The table below lists the electronic permittivity, mean nearest-neighbour distance and birefringence of 18 crystals of space group I-4m2. All values were calculated with PBEsol in VASP.

```
crystal     electronic relative permittivity  mean nearest-neighbour distance (Å)  birefringence, extraordinary less ordinary index
LuYP2O8                                  3.4                               1.6693                                            0.1066
TiGeO4                                   5.3                               1.9019                                            0.0151
YV2BiO8                                  5.1                               1.8182                                            0.2823
LaYP2O8                                  3.4                               1.6896                                            0.1138
NbVBi2O8                                 5.5                               1.8809                                            0.3026
ScAl2N3                                  5.6                               1.9421                                            0.0334
TiSnO4                                   5.3                               1.9851                                           -0.0762
TiSiO4                                   5.0                               1.7990                                            0.0673
ScTaGe2O8                                4.8                               1.8025                                            0.1317
Mg2ZnS3                                  4.7                               2.3894                                           -0.0338
ZrHfO4                                   4.3                               2.0572                                           -0.0350
NaLiZnS2                                 4.9                               2.5340                                           -0.1166
Sc2AlN3                                  6.3                               2.0116                                            0.0338
CsScF4                                   2.2                               2.0958                                            0.0101
ScTaSiGeO8                               4.6                               1.7516                                            0.0773
Zr2SiGeO8                                4.3                               1.7640                                            0.0780
ZrBN2Cl                                  6.6                               1.7909                                            0.0299
KLiMgTe2                                 5.1                               2.9947                                           -0.0418
```

In most cases, a higher birefringence goes together with a smaller mean nearest-neighbour distance. Comparing NbVBi2O8 with ScTaSiGeO8 shows an exception. The birefringence of NbVBi2O8 is higher (0.3026 against 0.0773), while its mean nearest-neighbour distance is larger (1.8809 Å against 1.7516 Å). The same departure from the tendency is seen for YV2BiO8 relative to Zr2SiGeO8. YV2BiO8 has a higher birefringence, 0.2823 as opposed to 0.0780. Its mean nearest-neighbour distance is nevertheless larger, at 1.8182 Å compared with 1.7640 Å for Zr2SiGeO8.